Surface energy and mean nearest-neighbour distance for a set of films with (010) faces

For 10 films with (010) faces, the table gives surface energy and mean nearest-neighbour distance. The values come from PET-MAD-S 1.6 calculations run in UPET.

| crystal | crystal structure | film | surface energy (J/m²) | mean nearest-neighbour distance (Å) |
|---|---|---|---|---|
| Pb3SeS2(010) | Immm | 9.0 Å | 0.3 | 2.924 |
| AuPdSn8(010) | C222 | 11.5 Å | 0.4 | 2.784 |
| Lu2Se3(010) | Immm | 5.5 Å | 0.4 | 2.689 |
| AlGaIn3Sb3N2(010) | Cm | 6.0 Å | 0.4 | 2.216 |
| Ca2ZnAg(010) | Amm2 | 4.0 Å | 0.7 | 2.816 |
| AlB3PN3(010) | Cm | 7.0 Å | 1.1 | 1.540 |
| TiSi(010) | Cmmm | 10.2 Å | 1.3 | 2.615 |
| HfTi3N2(010) | Amm2 | 7.0 Å | 2.3 | 2.069 |
| HfNbN2(010) | C2/m | 6.1 Å | 2.8 | 2.114 |
| TiVWN3(010) | Amm2 | 5.7 Å | 3.1 | 2.017 |

On the whole, mean nearest-neighbour distance runs against surface energy: where the surface energy is higher, the mean nearest-neighbour distance tends to be smaller. Compare HfNbN2(010) with AlB3PN3(010). HfNbN2(010) has the higher surface energy, 2.8 J/m² against 1.1 J/m², and still its mean nearest-neighbour distance of 2.114 Å is larger than the 1.540 Å of AlB3PN3(010). A mean surface energy of 2.2 J/m² holds for the 3 crystals that contain titanium, against 0.9 J/m² for the rest. The surface energy is highest for TiVWN3(010) and lowest for Pb3SeS2(010), at 3.1 J/m² and 0.3 J/m² respectively.